## Table of densities of states near the Fermi level: crystals that contain niobium

For this sheet I ran PBE calculations in CP2K on 13 crystals that contain niobium. The table gives the resulting densities of states near the Fermi level. The geometries come from a prior relaxation with PBEsol. The mean atomic mass is not a result of my calculations. It follows directly from the formula.

| crystal | structure | mean atomic mass (u) | DOS within 0.2 eV of the Fermi level (states/eV per atom) |
|---|---|---|---|
| NbN | wurtzite | 53.46 | 0.305 |
| Hf2TiNbSi4 | Pmmm | 76.26 | 0.518 |
| Ta2Nb3CN4 | Amm2 | 70.87 | 0.324 |
| Nb2VSi6 | C222 | 45.03 | 0.439 |
| Y2HfNb | Pmm2 | 112.30 | 1.208 |
| NbW4 | R-3m | 165.65 | 0.392 |
| Ti2NbRu3 | P4/mmm | 81.97 | 0.555 |
| Ti3Nb3Ga2 | Pmm2 | 70.22 | 1.297 |
| BaCaNb2O6 | Pmm2 | 45.92 | 0.245 |
| NbMo5 | Cmmm | 95.44 | 0.556 |
| NbAl3 | I4/mmm | 43.46 | 0.129 |
| SrCaNb2O6 | P4/mmm | 40.95 | 0.237 |
| Nb3CN | R3m | 60.95 | 0.544 |

Crystals with a higher mean atomic mass mostly have a higher density of states near the Fermi level as well. Not every pair follows this. For NbW4 the mean atomic mass is 165.65 u and for Ti3Nb3Ga2 it is 70.22 u, so NbW4 has the higher mean atomic mass, yet the density of states near the Fermi level of NbW4, 0.392 states/eV per atom, is lower than that of Ti3Nb3Ga2, 1.297 states/eV per atom. The 3 crystals that contain titanium have a mean density of states near the Fermi level of 0.790 states/eV per atom. For the others the mean is 0.438 states/eV per atom. Nearly the same mean atomic mass does not mean the same density of states near the Fermi level here: Ta2Nb3CN4 has 70.87 u and 0.324 states/eV per atom, Ti3Nb3Ga2 has 70.22 u and 1.297 states/eV per atom. The density of states near the Fermi level ranges from 0.129 states/eV per atom for NbAl3 up to 1.297 states/eV per atom for Ti3Nb3Ga2.